The entries in the table are the density of states near the Fermi level and defect formation energy of 10 tungsten vacancies, computed with PBE in GPAW 26.7.0.

| crystal | crystal structure | defect | DOS within 0.4 eV of the Fermi level (states/eV per atom) | defect formation energy (eV) |
|---|---|---|---|---|
| TiAl6W | P4/mmm | W vacancy, cell of 31 atoms | 0.293 | 0.430 |
| WP | Pnma | W vacancy, cell of 31 atoms | 0.471 | 0.189 |
| TiW | Cmmm | W vacancy, cell of 31 atoms | 1.334 | 3.189 |
| ZrW2 | I4_1/amd | W vacancy, −2.4% biaxial strain in the (001) plane, cell of 23 atoms | 0.741 | 3.786 |
| WGe2 | I4/mmm | W vacancy, cell of 26 atoms | 0.252 | 1.221 |
| W2MoSi4Ge2 | Imm2 | W vacancy, cell of 26 atoms | 0.183 | 2.555 |
| W2Mo3C5 | P-6m2 | W vacancy, cell of 39 atoms | 0.254 | 5.768 |
| HfWN2 | P-6 | W vacancy (6-fold site), cell of 35 atoms | 0.249 | 2.762 |
| Ti3WSi4 | Pmm2 | W vacancy, cell of 31 atoms | 0.657 | 1.675 |
| TiWC2 | R-3m | W vacancy, cell of 27 atoms | 0.308 | 3.191 |

For these crystals, the defect formation energy and the density of states near the Fermi level appear to be unrelated. The defect formation energy ranges from 0.189 eV for the W vacancy in WP to 5.768 eV for the W vacancy in W2Mo3C5. All defects are taken to be neutral. Their energies are given for atoms exchanged with the pure elements.